The following table holds the effective hole mass and volume per atom of 10 crystals that contain bismuth. The values come from calculations in the unnamed plane-wave code with r2SCAN+D4.

```
crystal      structure  hole mass (mₑ)  volume per atom (Å³)
LiBiO3             R-3            2.70                  12.3
BiSbP2O8            Pm            0.87                  13.4
Bi2SCl2O         P-4m2            0.75                  21.7
LaBiTeO2          I4mm            0.61                  21.1
Bi2TeSeS           R3m            0.54                  30.1
Bi4Se3S3          P2/m            0.48                  27.9
Bi3SbTe3Se3        R3m            0.44                  31.6
BiSbSe3            R3m            0.29                  28.3
Bi2Te3             R3m            0.24                  35.7
Al4BiSbAs2         R3m            0.18                  26.4
```

As a tendency, the crystals with the larger volumes per atom have the smaller effective hole masses. The tendency does not hold for Bi2TeSeS compared with Al4BiSbAs2. Although the volume per atom of Bi2TeSeS is larger, at 30.1 Å³ against 26.4 Å³, its effective hole mass of 0.54 mₑ is larger than the 0.18 mₑ of Al4BiSbAs2. The mean effective hole mass is 1.23 mₑ among the 4 crystals that contain oxygen and 0.36 mₑ among the others.